Listed below are the calculated density, mean nearest-neighbour distance and formation energy of 12 crystals of space group R3m that contain phosphorus. The calculations were done with PET-MAD-S 1.6 in UPET. The column with the mean atomic mass contains no calculated values. These follow from the formula of each crystal.

```
crystal     density (g/cm³)  mean atomic mass (u)  mean nearest-neighbour distance (Å)  formation energy (eV/atom)
SnSb2P2I2               5.5                  96.9                               2.8595                        0.07
Sb2AsP                  5.3                  87.4                               2.6088                        0.27
MgSnP2                  3.4                  51.2                               2.4878                       -0.34
Ga5Sb2As2P              5.2                  77.3                               2.4674                       -0.33
Hg2PF                   8.0                 112.8                               2.4635                       -0.43
In4P3N                  5.1                  70.8                               2.4018                       -0.19
CdGeP2                  4.4                  61.7                               2.3660                       -0.02
CdRuP2                  5.5                  68.9                               2.3065                       -0.05
Ag4PbP10                4.9                  63.2                               2.3029                       -0.08
Au4PbP10                7.0                  87.0                               2.2909                       -0.16
Al5As2P2N               3.1                  36.1                               2.2517                       -0.61
Cu4PbP10                4.6                  51.4                               2.2446                       -0.18
```

Looking down the table, one sees that the density mostly follows the mean atomic mass: crystals with a higher mean atomic mass usually have a higher density. A comparison of Ga5Sb2As2P with CdRuP2 runs against this tendency: Ga5Sb2As2P has a higher mean atomic mass (77.3 u against 68.9 u), and yet its density, 5.2 g/cm³, is lower than the 5.5 g/cm³ of CdRuP2. The volume per atom is 24.65 Å³ for Ga5Sb2As2P and 20.64 Å³ for CdRuP2. Since density is mean atomic mass over volume per atom, this larger volume makes Ga5Sb2As2P the less dense crystal even though its atoms are heavier on average.